### Crystals that contain tellurium: band gaps

Table entries give the band gaps for 11 crystals that contain tellurium. These values come from vdW-DF-cx calculations carried out in Quantum ESPRESSO. Structural relaxation preceded these calculations and was done with PBEsol. The mean atomic mass is not a calculated result. It follows directly from the chemical formula.

```
crystal             mean atomic mass (u)  band gap (eV)
CdTe (zinc blende)                 120.0            0.7
ZnCd3Te4 (P-43m)                   114.1            0.8
K2LaLuTe4 (C2/m)                   112.8            1.4
ZnCdTe2 (P-4m2)                    108.2            0.8
Cd2TeSe (Pmn2_1)                   107.8            0.3
K2LaYTe4 (C2/m)                    102.1            1.4
K2LaScTe4 (C2/m)                    96.6            1.1
ZnCd3Te2SeS (Pm)                    96.1            0.0
K2LaAlTe4 (C2/m)                    94.3            0.4
Zn2TeSe (Pmn2_1)                    84.3            0.8
Mg2TeSe (Pmn2_1)                    63.8            2.0
```

- The band gap ranges from 0.0 eV for ZnCd3Te2SeS to 2.0 eV for Mg2TeSe.
- Knowing the band gap of a crystal in this table says little about its mean atomic mass.
- A mean band gap of 0.5 eV is found for the 5 crystals that contain cadmium. The rest of the table gives a mean of 1.2 eV.